Listed are 7 crystals of space group C2/m with their mean nearest-neighbour distance and density of states near the Fermi level, each calculated with SCAN in VASP 6.6.1.

| crystal | mean nearest-neighbour distance (Å) | DOS within 0.2 eV of the Fermi level (states/eV per atom) |
|---|---|---|
| FeCo2Ni | 2.4151 | 0.7 |
| FeCo2Pt | 2.5182 | 0.7 |
| Nb2Mo3 | 2.7087 | 0.6 |
| Ta2Mo3 | 2.7045 | 0.5 |
| TaWSiC | 2.2557 | 0.3 |
| Hf4TiN5 | 2.1936 | 0.3 |
| TiO | 2.0398 | 0.2 |

The density of states near the Fermi level and the mean nearest-neighbour distance tend to increase together across the table. An exception is FeCo2Ni: its density of states near the Fermi level is higher than that of Ta2Mo3 (0.7 states/eV per atom against 0.5 states/eV per atom), yet its mean nearest-neighbour distance is smaller (2.4151 Å against 2.7045 Å).